Films with (110) faces that contain iridium, calculated surface energy and work function

The following surface energy and work function of 12 films with (110) faces that contain iridium come from calculations I ran in VASP 6.6.1 with r2SCAN.

```
crystal           crystal structure    film  surface energy (J/m²)  work function (eV)
IrRuSi2(110)                 P4/mmm  19.0 Å                    0.5                4.84
NiIrSiGe(110)                  Pmm2   6.8 Å                    1.0                4.73
In2Ir(110)             antifluorite   8.9 Å                    1.1                4.35
LaIrP(110)                   I4_1md   7.3 Å                    1.2                3.34
IrSnSe(110)                  P2_1/c   8.6 Å                    1.3                5.20
IrGeP(110)                   Pmn2_1  10.1 Å                    1.4                4.92
Sc2PtIr(110)                 P4/mmm   9.1 Å                    1.6                4.00
YIr(110)                  CsCl type  14.3 Å                    1.6                3.78
Al2CuIr(110)                   Cmme   8.6 Å                    1.8                4.79
Ta2NbIr(110)                Heusler   4.5 Å                    2.5                4.36
Al5Co2NiIr2(110)               P2/m  10.6 Å                    2.8                4.43
Ir(110)                         fcc  16.3 Å                    3.1                4.95
```

At the top end of work function is IrSnSe(110) with 5.20 eV. At the bottom end is LaIrP(110) with 3.34 eV. In this set, knowing the surface energy of a crystal tells little about its work function.